Band gap and surface energy across films that contain aluminium

For 14 films that contain aluminium, band gap and surface energy were calculated with r2SCAN, using VASP 6.6.1. The results are tabulated below.

| crystal | crystal structure | film | band gap (eV) | surface energy (J/m²) |
|---|---|---|---|---|
| TiAl(100) | P4/nmm | 7.0 Å | 0.00 | 1.806 |
| AlIn2As3(100) | I-4m2 | 4.2 Å | 1.89 | 0.539 |
| AlGaSbAs(11-20) | R3m | 4.2 Å | 1.80 | 0.530 |
| AlAg4(10-11) | R-3m | 10.0 Å | 0.00 | 0.959 |
| Al5Cu4Au(010) | Cm | 6.2 Å | 0.00 | 1.326 |
| Ti3Al2Mo(10-10) | P-3m1 | 15.4 Å | 0.00 | 2.410 |
| AlGaNi2(110) | Heusler | 8.1 Å | 0.00 | 1.518 |
| Al2SbAs(11-20) | R3m | 4.2 Å | 2.03 | 0.555 |
| NbAl6W(010) | C2/m | 5.8 Å | 0.00 | 1.998 |
| Al4As3P(010) | Cm | 7.9 Å | 2.13 | 0.803 |
| Al2CoNi(001) | P2_1 | 13.7 Å | 0.00 | 2.701 |
| TaAlO4(100) | C2/m | 5.8 Å | 4.83 | 0.785 |
| Al2GaInSb4(010) | Cm | 6.6 Å | 0.31 | 0.589 |
| Al3As2P(11-20) | P3m1 | 6.0 Å | 0.64 | 0.964 |

- In most pairs of crystals, the one with the larger band gap has the lower surface energy.
- The tendency does not hold for TaAlO4(100) and AlGaSbAs(11-20). Despite a larger band gap (4.83 eV against 1.80 eV), TaAlO4(100) has a higher surface energy, 0.785 J/m² against 0.530 J/m².
- At the top of the surface energy range is Al2CoNi(001) with 2.701 J/m². At the bottom is AlGaSbAs(11-20) with 0.530 J/m².
- For the 5 crystals that contain arsenic, the mean surface energy comes to 0.678 J/m². The other crystals give 1.566 J/m².